### Table of degree of spin polarisation near the Fermi level, Fermi velocity and maximum atomic spin moment for crystals that contain tellurium

This entry covers 10 crystals that contain tellurium. Their degree of spin polarisation near the Fermi level, Fermi velocity and maximum atomic spin moment come from LDA calculations run in FLEUR. All calculations start from structures that had already been relaxed with PBEsol. Keep in mind that the mean atomic mass comes straight from the formula, not from the calculations.

| crystal | degree of spin polarisation (%) | mean Fermi velocity (×10⁵ m/s) | mean atomic mass (u) | max. spin moment of an atom (μB) |
|---|---|---|---|---|
| Eu2TeS (P4/mmm) | 94.16 | 0.6 | 115.9 | 6.75 |
| KDyTe2 (R-3m) | 97.91 | 0.2 | 114.2 | 4.74 |
| MnTe (zinc blende) | 51.11 | 2.3 | 91.3 | 4.22 |
| CrTlTe2 (P4/mmm) | 21.56 | 6.2 | 127.9 | 3.96 |
| MnCrTe2 (P-3m1) | 23.19 | 2.5 | 90.5 | 3.44 |
| MnNiTe2 (P-3m1) | 10.87 | 3.6 | 92.2 | 3.16 |
| CrTe (NiAs type) | 32.40 | 3.3 | 89.8 | 2.91 |
| CrAgTe2 (R3m) | 62.88 | 2.6 | 103.8 | 2.83 |
| Fe2TeSe (P-6m2) | 10.28 | 2.8 | 79.6 | 1.41 |
| CdCoTe2 (R3m) | 17.97 | 3.2 | 106.6 | 1.05 |

Of all the crystals listed, Eu2TeS comes out with the largest maximum atomic spin moment (6.75 μB), while CdCoTe2 has the smallest (1.05 μB). As a rule, the degree of spin polarisation near the Fermi level and the maximum atomic spin moment go up together here, though not in every case. CrAgTe2 does not fit this tendency. Its degree of spin polarisation near the Fermi level is higher than that of CrTlTe2 (62.88 % against 21.56 %), yet its maximum atomic spin moment is smaller (2.83 μB against 3.96 μB).